Below are 9 crystals of space group R3m with their static permittivity, Debye temperature and minimum direct gap. Each value was calculated in VASP with PBEsol.

```
crystal    static relative permittivity  elastic Debye temperature (K)  minimum direct gap (eV)
Al4AsP3                           10.77                          483.6                      2.1
AlCdPS                            10.09                          337.4                      1.8
CsNO3                              4.72                          150.7                      3.2
NbCu3Se3S                          7.83                          261.2                      1.8
YAsO3                              7.42                          297.3                      4.4
MgZnTeSe                           9.21                          223.2                      1.5
MgSiN2                             9.35                          771.2                      1.5
Mg2SeS                             6.99                          285.2                      2.6
Al5As4P                           11.33                          403.2                      2.0
```

MgSiN2 has the highest Debye temperature in the table, 771.2 K. CsNO3 has the lowest Debye temperature, 150.7 K. Sorting by static permittivity roughly sorts by Debye temperature too. Crystals with a higher static permittivity mostly have a higher Debye temperature. The trend does not hold for MgZnTeSe and YAsO3. Static permittivity: 9.21 for MgZnTeSe, 7.42 for YAsO3. Debye temperature: 223.2 K for MgZnTeSe, 297.3 K for YAsO3. So MgZnTeSe has the higher static permittivity, but its Debye temperature is lower.